**The work function and surface energy of films with (001) faces that contain tungsten**

Calculations with r2SCAN in VASP yield the work function and surface energy of the 15 films with (001) faces that contain tungsten in the table.

```
crystal        crystal structure    film  work function (eV)  surface energy (J/m²)
W4Mo3(001)                I4/mmm  11.0 Å                 4.1                    4.3
AgW2(001)                   Fmmm  20.8 Å                 5.8                    4.1
V4W3(001)                 I4/mmm  10.6 Å                 4.2                    4.0
ReW2(001)                   Fmmm   6.6 Å                 5.0                    3.6
W3Mo2(001)                  C2/m  10.0 Å                 3.8                    3.5
WMo(001)                    Imma   8.9 Å                 4.8                    3.3
IrW(001)                    Pmma   9.6 Å                 5.1                    2.7
CoWP(001)                   Pnma  10.0 Å                 4.3                    2.5
TaW3Si8(001)                C2/m   7.9 Å                 4.4                    2.4
WP(001)                     Pnma   9.3 Å                 4.9                    2.3
W2MoSi6(001)                C222   6.6 Å                 4.2                    2.2
Rh2WO6(001)             P4_2/mnm   4.5 Å                 4.8                    2.1
WMo2Si6(001)                C222  19.7 Å                 4.1                    2.1
AlWO4(001)                P2_1/c  10.0 Å                 4.2                    1.4
Ti2NbWO8(001)               Immm   3.4 Å                 4.9                    1.1
```

The work function does not follow the surface energy in any clear way here. Averaged over the 5 crystals that contain molybdenum, the work function is 4.2 eV, against 4.8 eV for the rest.